# Computed outward shift of the neighbours, defect formation energy and maximum shift of a host atom of selected carbon vacancies

We computed the outward shift of the neighbours, defect formation energy and maximum shift of a host atom of 14 carbon vacancies with PBEsol in VASP. The values are listed below.

```
crystal   crystal structure                                                                                     defect  mean outward shift of neighbours (Å)  defect formation energy (eV)  max. shift of a host atom (Å)
C                   diamond                                                                C vacancy, cell of 53 atoms                                 0.120                          6.20                          0.120
Si4PbC5                 I-4                                                  C vacancy (4-fold site), cell of 29 atoms                                 0.016                          4.60                          0.050
SiC                   I-4m2                         C vacancy, +1% biaxial strain in the (001) plane, cell of 31 atoms                                -0.017                          4.04                          0.083
Ti2InC             P6_3/mmc                                                                C vacancy, cell of 31 atoms                                 0.074                          3.39                          0.076
Ta6C2N                 P312                                                  C vacancy (site 2 of 2), cell of 26 atoms                                 0.007                          2.48                          0.032
Si5GeC6                P3m1                                                  C vacancy (site 1 of 6), cell of 47 atoms                                 0.000                          2.30                          0.073
Hf2Mo2C3                R3m                                                  C vacancy (site 1 of 3), cell of 27 atoms                                -0.043                          2.01                          0.151
GeSiC2                 P3m1                                                 C vacancy (next to 4 Ge), cell of 31 atoms                                -0.027                          1.86                          0.057
SiC3                  P-4m2  C vacancy (next to 2 C and 2 Si), +1% biaxial strain in the (001) plane, cell of 31 atoms                                 0.078                          1.67                          0.340
SiSn3C4               P-43m                                                                C vacancy, cell of 31 atoms                                -0.050                          1.50                          0.135
Zr4C3N                Pm-3m                                                                C vacancy, cell of 31 atoms                                 0.083                          1.21                          0.086
HfC             zinc blende                                                                C vacancy, cell of 31 atoms                                -0.022                          1.01                          0.043
Nb2CN                  R-3m                                                                C vacancy, cell of 27 atoms                                 0.011                          0.99                          0.045
HfTiCN                I-4m2                                        C vacancy (next to 2 Hf and 4 Ti), cell of 31 atoms                                 0.106                          0.93                          0.126
```

The largest maximum shift of a host atom in the table belongs to the C vacancy in SiC3, with 0.340 Å, and the smallest maximum shift of a host atom to the C vacancy in Ta6C2N, with 0.032 Å. In this table, the outward shift of the neighbours and the maximum shift of a host atom show no clear relation to each other. Defect energies are for neutral defects, with atoms exchanged with the pure elements.